**Calculated outward shift of the neighbours and maximum shift of a host atom for germanium vacancies in crystals that contain germanium**

We calculated outward shift of the neighbours and maximum shift of a host atom for 12 germanium vacancies in crystals that contain germanium with PBE in GPAW, and the results are collected in the table below.

<table>
<tr><th>crystal</th><th>crystal structure</th><th>defect</th><th>mean outward shift of neighbours (Å)</th><th>max. shift of a host atom (Å)</th></tr>
<tr><td>Si6Ge5C</td><td>P3m1</td><td>Ge vacancy (site 4 of 5), cell of 35 atoms</td><td>-0.661</td><td>2.47</td></tr>
<tr><td>SiGe15</td><td>P3m1</td><td>Ge vacancy (site 2 of 15), cell of 47 atoms</td><td>-0.603</td><td>2.19</td></tr>
<tr><td>Si3Ge4Sn</td><td>Pm</td><td>Ge vacancy (next to 3 Ge and 1 Si), cell of 31 atoms</td><td>-0.587</td><td>2.11</td></tr>
<tr><td>Ge2Sn</td><td>P-3m1</td><td>Ge vacancy (next to 3 Ge and 1 Sn), cell of 23 atoms</td><td>-0.558</td><td>2.03</td></tr>
<tr><td>Si2GeSn</td><td>Cm</td><td>Ge vacancy (next to 2 Ge and 2 Si), cell of 35 atoms</td><td>-0.354</td><td>0.62</td></tr>
<tr><td>Ge5Sn</td><td>P3m1</td><td>Ge vacancy (site 5 of 5), cell of 23 atoms</td><td>-0.293</td><td>0.32</td></tr>
<tr><td>Si3Ge2</td><td>Cm</td><td>Ge vacancy (next to 4 Si), cell of 29 atoms</td><td>-0.216</td><td>0.26</td></tr>
<tr><td>Si5Ge3</td><td>R3m</td><td>Ge vacancy (site 1 of 3), cell of 31 atoms</td><td>-0.159</td><td>0.38</td></tr>
<tr><td>ZnGeP2</td><td>I-42d</td><td>Ge vacancy, cell of 31 atoms</td><td>-0.117</td><td>0.12</td></tr>
<tr><td>Ge</td><td>Pm-3m</td><td>Ge vacancy, cell of 31 atoms</td><td>0.084</td><td>0.08</td></tr>
<tr><td>Ge5C</td><td>C2/m</td><td>Ge vacancy (site 2 of 5), cell of 23 atoms</td><td>0.190</td><td>0.26</td></tr>
<tr><td>KAgGeF6</td><td>F-43m</td><td>Ge vacancy, cell of 35 atoms</td><td>0.494</td><td>0.50</td></tr>
</table>

In most cases a larger outward shift of the neighbours goes along with a smaller maximum shift of a host atom. The Ge vacancy in KAgGeF6 and the Ge vacancy in Si3Ge2 are a case where it does not hold. The Ge vacancy in KAgGeF6 has 0.494 Å for outward shift of the neighbours and the Ge vacancy in Si3Ge2 has -0.216 Å, yet the maximum shift of a host atom of the Ge vacancy in KAgGeF6 is larger, at 0.50 Å against 0.26 Å. The largest maximum shift of a host atom in the table belongs to the Ge vacancy in Si6Ge5C, at 2.47 Å, and the smallest to the Ge vacancy in Ge, at 0.08 Å.